### Calculated formation energy, maximum zone-centre phonon frequency without LO shift and shear modulus of crystals of three elements

For this report I calculated the formation energy, maximum zone-centre phonon frequency without LO shift and shear modulus of 7 crystals of three elements, using GAM in VASP 6.6.1, and the results are gathered in the table below.

<table>
<tr><th>crystal</th><th>structure</th><th>formation energy (eV/atom)</th><th>max. phonon at Γ, no LO shift (cm⁻¹)</th><th>shear modulus (GPa)</th></tr>
<tr><td>AgPN2</td><td>I-42d</td><td>0.0497</td><td>1097.84</td><td>87</td></tr>
<tr><td>NbAl3Ni2</td><td>P4/mmm</td><td>-0.5647</td><td>361.05</td><td>93</td></tr>
<tr><td>Al2CoNi</td><td>Heusler</td><td>-0.5554</td><td>348.58</td><td>98</td></tr>
<tr><td>Al2NiRh</td><td>Heusler</td><td>-0.8114</td><td>340.90</td><td>66</td></tr>
<tr><td>Mg6Se5S</td><td>C2/m</td><td>-0.7285</td><td>310.50</td><td>36</td></tr>
<tr><td>SrCa2Te3</td><td>P-3m1</td><td>-1.2777</td><td>199.43</td><td>20</td></tr>
<tr><td>SrRhAs</td><td>P6_3/mmc</td><td>-0.4708</td><td>195.54</td><td>24</td></tr>
</table>

Of the crystals in the table, Al2CoNi has the highest shear modulus (98 GPa) and SrCa2Te3 has the lowest shear modulus (20 GPa). The data suggest that the maximum zone-centre phonon frequency without LO shift tends to increase with the shear modulus, even if not every crystal follows this. Al2CoNi and AgPN2 are a case where the tendency fails, since Al2CoNi has the higher shear modulus (98 GPa compared with 87 GPa) but a maximum zone-centre phonon frequency without LO shift that is lower (348.58 cm⁻¹ compared with 1097.84 cm⁻¹). The mean shear modulus is 86 GPa for the 3 crystals that contain nickel and 42 GPa for all the others.